For each of 11 crystals of space group P-4m2 that contain antimony, the Poisson's ratio, shear modulus and volume per atom given in the table were obtained from PET-OMat-S calculations carried out with UPET 0.3.1.

| crystal | Poisson's ratio | shear modulus (GPa) | volume per atom (Å³) |
|---|---|---|---|
| B2SbP | 0.17 | 100.75 | 14.8 |
| Ba2Mg4Pb3Sb | 0.27 | 17.58 | 31.0 |
| Mg2Cu2SnSb | 0.29 | 32.70 | 20.1 |
| Al2SbP | 0.26 | 35.11 | 25.2 |
| Ga2In4Sb3As3 | 0.28 | 22.92 | 30.9 |
| Li4Ag2BiSb | 0.37 | 12.40 | 19.2 |
| Ba2Mg4PbSb3 | 0.35 | 11.69 | 31.0 |
| Ga2SbP | 0.23 | 36.05 | 25.2 |
| InBSb2 | 0.32 | 22.32 | 26.5 |
| Al3GaSb2As2 | 0.25 | 32.75 | 26.7 |
| In2SbP | 0.28 | 23.89 | 31.3 |

On the whole, a higher shear modulus is accompanied by a lower Poisson's ratio. Mg2Cu2SnSb and Ba2Mg4Pb3Sb go against this tendency. Mg2Cu2SnSb has the higher shear modulus of the two (32.70 GPa against 17.58 GPa). Yet its Poisson's ratio is higher: 0.29 against 0.27. Taking separately the 4 crystals that contain phosphorus, one finds a mean Poisson's ratio of 0.24 for them and of 0.30 for the rest. Moving down the group for the element that varies gives B2SbP 0.17, Al2SbP 0.26, Ga2SbP 0.23, In2SbP 0.28, a sequence in which the Poisson's ratio follows no single direction. The highest Poisson's ratio in the table belongs to Li4Ag2BiSb, with 0.37. At the other end of the range lies B2SbP, with 0.17.

These calculations do not indicate whether each crystal can be produced. Some of the crystals considered exist only on paper.